We calculated the mean nearest-neighbour distances of 9 crystals of three elements with r2SCAN, running the calculations in VASP 6.6.1. The table gathers the results. The mean atomic mass was not calculated in the usual sense. You can get it from the formula alone.

| crystal | structure | mean atomic mass (u) | mean nearest-neighbour distance (Å) |
|---|---|---|---|
| Mg4TeS3 | P3m1 | 40 | 2.48 |
| YNbO4 | P2/c | 41 | 1.97 |
| KAgO | I4/mmm | 54 | 2.26 |
| Hf2SN2 | P6_3/mmc | 83 | 2.25 |
| Zn5Te4S | R3m | 87 | 2.55 |
| Ge2PbSe3 | Immm | 98 | 2.82 |
| Sr2AuP | Cmcm | 101 | 3.04 |
| HgCdTe2 | Pmc2_1 | 142 | 2.84 |
| SrSnPb2 | P4/mmm | 155 | 3.50 |

- For mean nearest-neighbour distance, the table runs from 1.97 Å for YNbO4 up to 3.50 Å for SrSnPb2.
- In this table, mean nearest-neighbour distance and mean atomic mass tend to move in the same direction, with a larger mean nearest-neighbour distance in most cases pairing with a higher mean atomic mass.
- The trend breaks for Mg4TeS3 and Hf2SN2: Mg4TeS3 has a larger mean nearest-neighbour distance (2.48 Å, against 2.25 Å for Hf2SN2), but the mean atomic mass of Mg4TeS3 is lower, at 40 u against 83 u.